The table below lists the Poisson's ratio, longitudinal speed of sound and shear modulus of 11 crystals of space group P4/mmm, as calculated with r2SCAN in VASP 6.6.1.

| crystal | Poisson's ratio | longitudinal speed of sound (km/s) | shear modulus (GPa) |
|---|---|---|---|
| HgCdTe2 | 0.320 | 3.15 | 22.0 |
| Pb2SeS | 0.267 | 3.54 | 31.1 |
| Y2InCu | 0.280 | 4.33 | 35.1 |
| CaCdF4 | 0.330 | 5.70 | 39.2 |
| WS2O | 0.291 | 6.58 | 67.1 |
| VGa | 0.303 | 5.99 | 74.1 |
| MnSi2 | 0.255 | 8.35 | 108.5 |
| Zr2PC | 0.221 | 7.51 | 119.0 |
| Al2RhRu | 0.254 | 6.97 | 130.1 |
| NiIr | 0.296 | 5.40 | 141.3 |
| MnFe | 0.278 | 7.67 | 163.6 |

At the extremes of the table are MnSi2, whose longitudinal speed of sound of 8.35 km/s is the highest longitudinal speed of sound listed, and HgCdTe2, whose longitudinal speed of sound of 3.15 km/s is the lowest longitudinal speed of sound. The table shows a broad tendency for the longitudinal speed of sound to follow the shear modulus: where the shear modulus is higher, the longitudinal speed of sound is usually higher too. NiIr departs from this tendency. Its shear modulus is higher than that of WS2O (141.3 GPa against 67.1 GPa), yet its longitudinal speed of sound is lower (5.40 km/s against 6.58 km/s).